# Maximum atomic spin moment, density of states near the Fermi level and degree of spin polarisation near the Fermi level of crystals that contain neodymium

For 11 crystals that contain neodymium, the table gives maximum atomic spin moment, density of states near the Fermi level and degree of spin polarisation near the Fermi level. The values come from WC calculations that I run in FLEUR MaX-R8.1. Before these calculations, PBEsol serves to relax the crystal structures. No calculation goes into the mean atomic mass. The formula fixes it.

```
crystal                    max. spin moment of an atom (μB)  DOS within 0.2 eV of the Fermi level (states/eV per atom)  mean atomic mass (u)  degree of spin polarisation (%)
NdCrO3 (cubic perovskite)                             3.227                                                      1.500                 48.85                            99.46
NdMnO3 (cubic perovskite)                             3.213                                                      1.608                 49.44                            85.06
NdPd2Si2 (I4/mmm)                                     3.181                                                      3.334                 82.65                            80.54
KNdTe2 (R-3m)                                         3.207                                                      3.986                109.63                           100.00
RbNdTe2 (R-3m)                                        3.207                                                      3.996                121.23                           100.00
CsNdTe2 (R-3m)                                        3.209                                                      4.012                133.09                           100.00
NdTlTe2 (R-3m)                                        3.224                                                      4.043                150.95                            98.72
NdAuPb (P6_3/mmc)                                     3.427                                                      4.068                182.80                            89.73
Li3Nd2Ag (R-3m)                                       3.685                                                      4.719                 69.53                            85.24
NdAuPb (P-3m1)                                        3.451                                                      5.496                182.80                            88.05
NdAuPb (P6_3mc)                                       3.287                                                      5.649                182.80                            94.68
```

- The maximum atomic spin moment ranges from 3.181 μB for NdPd2Si2 up to 3.685 μB for Li3Nd2Ag.
- Crystals with a larger maximum atomic spin moment mostly have a higher density of states near the Fermi level as well, though not without exception.
- Against this tendency, NdCrO3 has a larger maximum atomic spin moment than RbNdTe2 (3.227 μB against 3.207 μB) and yet a lower density of states near the Fermi level (1.500 states/eV per atom against 3.996 states/eV per atom).
- The mean maximum atomic spin moment is 3.212 μB among the crystals that contain tellurium (there are 4) and 3.353 μB among the others.